# Band gaps in crystals that contain oxygen

For 9 crystals that contain oxygen, we calculated the band gaps with AM05, using VASP. The results are collected in the table that follows. These calculations start from structures that had already been relaxed, using PBEsol rather than the method applied here. Unlike the other columns, the mean atomic mass requires no calculation of the crystal. The formula alone fixes it. The band gaps that AM05 produces are typically somewhat smaller than measured values.

```
crystal	band gap (eV)	mean atomic mass (u)
Na2NbCuO4 (P-6m2)	0.00	33.3
HfTi2PbO6 (P4/mmm)	0.00	57.7
Ba2NbFeO6 (P4/mmm)	0.00	51.9
Sr2HfTiO6 (P4/mmm)	1.81	49.8
ZnPbSb4O12 (P-31m)	1.87	52.9
ZrHfTi2O8 (Pmm2)	2.01	41.1
TaNbO5 (P2_1/m)	2.12	50.6
Zr3N2O3 (Cmc2_1)	2.78	43.7
Sr2ZrHfO6 (P4/mcc)	3.88	54.1
```

If we separate the 3 crystals that contain zirconium from the rest, the mean band gap comes to 2.89 eV for that group and 0.97 eV for the others. The band gap does not appear to follow the mean atomic mass in any clear way for this set of crystals.